## Calculated lattice parameter a and transverse speed of sound of crystals with the cubic perovskite structure

Given: the lattice parameter a and transverse speed of sound of 9 crystals with the cubic perovskite structure, as calculated with HSE06 in VASP.

```
crystal  a (Å)  transverse speed of sound (km/s)
TaAgO3    3.96                             3.425
LiTaO3    3.92                             4.233
NaTaO3    3.94                             4.272
SrSnO3    4.06                             3.975
CsPbBr3   5.96                             1.375
KTaO3     3.99                             4.431
BaZrO3    4.19                             4.049
CaSiO3    3.57                             6.328
SrTiO3    3.90                             4.921
```

Crystals with a higher transverse speed of sound mostly have a smaller lattice parameter a. Compare KTaO3 and LiTaO3: KTaO3 has the higher transverse speed of sound (4.431 km/s, 4.233 km/s), but the larger lattice parameter a (3.99 Å, 3.92 Å). The lattice parameter a grows at every step along LiTaO3 3.92 Å, NaTaO3 3.94 Å, KTaO3 3.99 Å, where one element moves down its group. At 5.96 Å, the lattice parameter a of CsPbBr3 is the largest. At 3.57 Å, that of CaSiO3 is the smallest.